## Crystals that contain hydrogen: elastic constant C11 and Young's modulus

These are my PBEsol results from ABINIT for 9 crystals that contain hydrogen, listing the elastic constant C11 and Young's modulus of each.

<table>
<tr><th>crystal</th><th>C11 (GPa)</th><th>Young's modulus (GPa)</th></tr>
<tr><td>CaLiH3 (cubic perovskite)</td><td>137.54</td><td>123.87</td></tr>
<tr><td>LiHO (R3m)</td><td>96.08</td><td>64.89</td></tr>
<tr><td>BaLiH3 (cubic perovskite)</td><td>94.58</td><td>95.43</td></tr>
<tr><td>LiH (rock salt)</td><td>90.49</td><td>95.87</td></tr>
<tr><td>SrH2 (fluorite)</td><td>72.14</td><td>62.80</td></tr>
<tr><td>NaH (rock salt)</td><td>47.29</td><td>47.49</td></tr>
<tr><td>KH (rock salt)</td><td>31.88</td><td>26.67</td></tr>
<tr><td>RbH (rock salt)</td><td>28.19</td><td>22.00</td></tr>
<tr><td>CsH (rock salt)</td><td>26.25</td><td>18.02</td></tr>
</table>

The elastic constant C11 ranges from 26.25 GPa for CsH up to 137.54 GPa for CaLiH3. The elastic constant C11 and the Young's modulus follow each other fairly well: a higher elastic constant C11 mostly means a higher Young's modulus, with some exceptions. I'd point to LiHO and LiH as one exception. The elastic constant C11 is 96.08 GPa for LiHO and 90.49 GPa for LiH, while the Young's modulus is 64.89 GPa for LiHO and 95.87 GPa for LiH, so the Young's modulus of LiHO is lower despite its higher elastic constant C11. Averaged over the 4 crystals that contain lithium, the elastic constant C11 is 104.67 GPa. For the rest it is 41.15 GPa. Going down the group (LiH 90.49 GPa, NaH 47.29 GPa, KH 31.88 GPa, RbH 28.19 GPa, CsH 26.25 GPa), the elastic constant C11 falls at every step.